### Results for crystals of space group I-4 that contain selenium: lattice parameter c, entropy at 298 K and transverse speed of sound

This table collects the lattice parameter c, entropy at 298 K and transverse speed of sound of 10 crystals of space group I-4 that contain selenium. Each value was calculated in UPET with PET-OMAD-S.

```
crystal,c (Å),entropy at 298 K (J/(K·mol of atoms)),transverse speed of sound (km/s)
HgAl2Se4,10.78,36.8,1.91
Al2CdSe4,10.75,35.0,2.10
ZnGa2Se4,10.86,36.4,2.26
AlInCdSe4,11.33,38.4,1.85
In2HgSe4,11.52,43.7,1.62
ZnAl2Se4,10.82,33.1,2.47
AlInHgSe4,10.94,40.4,1.70
ZnAlInSe4,11.38,36.7,2.07
GaInCu2Se4,11.34,38.8,2.01
ZnIn2Se4,11.47,40.2,1.81
```

The entropy at 298 K and the transverse speed of sound tend to move in opposite directions: where the entropy at 298 K is higher, the transverse speed of sound is mostly lower. One counterexample is ZnGa2Se4, whose entropy at 298 K of 36.4 J/(K·mol of atoms) is higher than that of Al2CdSe4 (35.0 J/(K·mol of atoms)). Its transverse speed of sound of 2.26 km/s is nevertheless higher than the 2.10 km/s found for Al2CdSe4. The highest transverse speed of sound in the table belongs to ZnAl2Se4 (2.47 km/s), the lowest to In2HgSe4 (1.62 km/s). The 6 crystals that contain indium have a mean transverse speed of sound of 1.84 km/s, while the others average 2.19 km/s. The transverse speed of sound falls steadily along the series ZnAl2Se4 2.47 km/s, ZnGa2Se4 2.26 km/s, ZnIn2Se4 1.81 km/s, in which one element descends its group of the periodic table.